**Results for point defects in crystals that contain bismuth: maximum atomic spin moment and defect formation energy**

The table lists the maximum atomic spin moment and defect formation energy of 9 point defects in crystals that contain bismuth. All values were calculated with r2SCAN in VASP 6.6.1.

```
crystal    crystal structure                                             defect  max. spin moment of an atom (μB)  defect formation energy (eV)
NaBiF6                 Fm-3m                       Na vacancy, cell of 31 atoms                              0.10                           8.4
NaTi2BiO6                 R3                       Na vacancy, cell of 39 atoms                              0.17                           4.8
NbIr2BiS8                  –  Ir vacancy (site 2 of 2), sheet, cell of 35 atoms                              0.27                           4.1
LaPtBi          half-Heusler                   B interstitial, cell of 25 atoms                              0.30                           3.4
RuBi6O12                 R-3                       Bi vacancy, cell of 37 atoms                              0.49                           4.8
ZrCoBi          half-Heusler                Zr-on-Co antisite, cell of 24 atoms                              1.24                           5.2
LiRuBi2O6             P2_1/c          O vacancy (4-fold site), cell of 39 atoms                              1.87                           3.2
MoBiF6                   R-3                Bi-on-Mo antisite, cell of 32 atoms                              2.59                           0.3
Ba2FeBiO6              Fm-3m                        O vacancy, cell of 29 atoms                              3.42                           1.0
```

Crystals with a higher defect formation energy mostly have a smaller maximum atomic spin moment. Check the Zr-on-Co antisite in ZrCoBi and the Ir vacancy in NbIr2BiS8 for yourself. The Zr-on-Co antisite in ZrCoBi has the higher defect formation energy (5.2 eV, against 4.1 eV for the Ir vacancy in NbIr2BiS8), yet its maximum atomic spin moment (1.24 μB) is larger than that of the Ir vacancy in NbIr2BiS8 (0.27 μB). The defects are neutral. Their energies are for atoms exchanged with the pure elements.